# Calculated maximum atomic spin moment and maximum gap near the Fermi level for point defects in crystals that contain titanium

Calculations with LDA+U in SIESTA 5.4.2 gave the maximum atomic spin moment and maximum gap near the Fermi level of 9 point defects in crystals that contain titanium, which are collected in the table. Structural relaxation had been carried out earlier with PBEsol, not with the method of these calculations.

| crystal | crystal structure | defect | max. spin moment of an atom (μB) | max. gap near the Fermi level (eV) |
|---|---|---|---|---|
| TiMnO3 | R3c | Ni-doped, cell of 40 atoms | 4.5 | 1.58 |
| Ba2ZrTiO6 | Fm-3m | V-doped, cell of 40 atoms | 0.9 | 1.14 |
| SrTiO3 | cubic perovskite | V-doped, cell of 40 atoms | 0.9 | 1.34 |
| BaTiO3 | Pmm2 | N-doped, +0.8% biaxial strain in the (100) plane, cell of 40 atoms | 0.7 | 1.40 |
| ZrTi3O8 | P2 | N-doped, cell of 24 atoms | 0.6 | 2.13 |
| TiO2 | C2 | Cl-doped, cell of 24 atoms | 0.5 | 3.09 |
| Hf2TiO6 | C222 | 25% Ag | 0.2 | 2.48 |
| Li2TiSiO5 | P4/nmm | Bi-doped, cell of 36 atoms | 0.2 | 1.93 |
| Li2TiGeO5 | P4/nmm | Bi-doped, cell of 36 atoms | 0.2 | 2.65 |

The maximum gap near the Fermi level ranges from 1.14 eV for V-doped Ba2ZrTiO6 to 3.09 eV for Cl-doped TiO2. As a tendency, the crystals whose maximum atomic spin moment is larger show a smaller maximum gap near the Fermi level. Against the tendency, Cl-doped TiO2 shows a larger maximum atomic spin moment than Hf2TiO6 with 25% Ag (0.5 μB against 0.2 μB) together with a larger maximum gap near the Fermi level (3.09 eV against 2.48 eV).